# Results on surface energy and mean nearest-neighbour distance for films that contain chromium

Listed below are the surface energy and mean nearest-neighbour distance of 11 films that contain chromium. All values are calculated, with MACE-MPA-0 as the method and MACE as the program.

```
crystal         crystal structure   film  surface energy (J/m²)  mean nearest-neighbour distance (Å)
Cr3B4(100)                   Immm  5.8 Å                   3.45                               1.9041
Cr2AlB2(100)                 Cmmm  5.8 Å                   2.92                               1.9968
Cr2AlC(10-10)            P6_3/mmc  7.4 Å                   2.83                               2.0880
TiCrSi2(100)                 Imm2  5.9 Å                   1.92                               2.4510
Cr2CN(0001)                 P-3m1  8.1 Å                   1.28                               1.8967
NbCrO4(100)                 I-4m2  5.8 Å                   1.02                               1.9268
BaCr2As2(101)              I4/mmm  3.8 Å                   0.94                               2.5958
Cr3Se4(001)                  C2/m  5.7 Å                   0.64                               2.3457
NaCrSe2(11-20)               R-3m  7.6 Å                   0.56                               2.5776
CrCuS2(11-20)                 R3m  5.3 Å                   0.53                               2.2313
MnCrTe2(11-20)                R3m  6.6 Å                   0.34                               2.6841
```

The surface energy ranges from 0.34 J/m² for MnCrTe2(11-20) to 3.45 J/m² for Cr3B4(100). On the whole, mean nearest-neighbour distance and surface energy move in opposite directions across the table, although individual crystals depart from this. This does not hold for Cr2AlB2(100) and Cr2CN(0001). The mean nearest-neighbour distance is 1.9968 Å for Cr2AlB2(100) and 1.8967 Å for Cr2CN(0001), while the surface energy is 2.92 J/m² and 1.28 J/m², so the surface energy of Cr2AlB2(100) is higher. For Cr3B4(100) and Cr2CN(0001), the mean nearest-neighbour distances agree closely, at 1.9041 Å and 1.8967 Å, whereas the surface energies, 3.45 J/m² and 1.28 J/m², are clearly distinct.